**Calculated maximum atomic spin moment and density of states at the Fermi level for crystals that contain iron**

Below are calculated values of the maximum atomic spin moment and density of states at the Fermi level for 6 crystals that contain iron. The method throughout was PBE, run in VASP. These runs used structures relaxed previously with PBEsol. The mean atomic mass is not a calculated result. It follows directly from the formula.

```
crystal,structure,mean atomic mass (u),max. spin moment of an atom (μB),DOS at the Fermi level (states/eV per atom)
FeNi4Pt3,I4/mmm,109,3.09,1.144
FeCo2Ni3,C2/m,58,2.66,1.041
Mn2FeCo,P4/mmm,56,2.37,0.815
FePt3B4,Pm,86,0.88,0.356
FeNi3B4,Pm,34,0.77,0.410
FeCoSb4,P2/m,100,0.57,0.414
```

Where the density of states at the Fermi level is higher, the maximum atomic spin moment is mostly larger as well, though not in every case. It does not hold for FeCoSb4 against FePt3B4: density of states at the Fermi level 0.414 states/eV per atom against 0.356 states/eV per atom, but maximum atomic spin moment 0.57 μB against 0.88 μB, so the maximum atomic spin moment of FeCoSb4 is smaller. The largest maximum atomic spin moment in the table belongs to FeNi4Pt3 (3.09 μB), and the smallest to FeCoSb4 (0.57 μB).